Calculated minimum optical phonon frequency, Young's modulus and bulk modulus of crystals that contain sodium

For 12 crystals that contain sodium, the minimum optical phonon frequency, Young's modulus and bulk modulus were calculated with SevenNet-l3i5+D3(BJ) using SevenNet, and the results are collected in the table below.

```
crystal               min. optical phonon at Γ (cm⁻¹)  Young's modulus (GPa)  bulk modulus (GPa)
Na3AsSe3 (R3c)                                  52.99                     27                25.0
Na3LiS4 (P-3m1)                                 57.42                     32                30.5
Na2InH4IO4 (P4/nmm)                             56.42                     34                32.8
Na2InH4BrO4 (P4/nmm)                            65.90                     34                33.6
Na3Ag2Cl5 (C2/m)                                44.35                     32                35.3
Na2GeO2 (P2_12_12_1)                            58.97                     70                41.2
NaCaBO3 (C2/c)                                 -51.29                     74                67.7
NaLi7O4 (Cm)                                   182.59                    116                70.5
NaTi2BiO6 (P4mm)                                74.45                     91                74.2
Na2NbBiO6 (R3)                                  62.64                    143               125.2
Na2NbSbO6 (R-3)                                 74.63                    158               145.0
NaSn2BiO6 (P4/mmm)                            -132.08                    186               152.9
```

Of the crystals in the table, NaSn2BiO6 has the highest bulk modulus (152.9 GPa) and Na3AsSe3 the lowest (25.0 GPa). The bulk modulus and the Young's modulus tend to increase together: crystals with a higher bulk modulus mostly show a higher Young's modulus. Na3Ag2Cl5 departs from this tendency: its bulk modulus is higher than that of Na2InH4IO4 (35.3 GPa against 32.8 GPa), yet its Young's modulus is lower (32 GPa against 34 GPa). Separating the 3 crystals that contain bismuth from the remainder gives mean values of the bulk modulus of 117.4 GPa and 53.5 GPa, respectively. Where a frequency in this table is listed as negative, it represents an imaginary mode. Such a mode implies that the structure cannot be stable in its present form.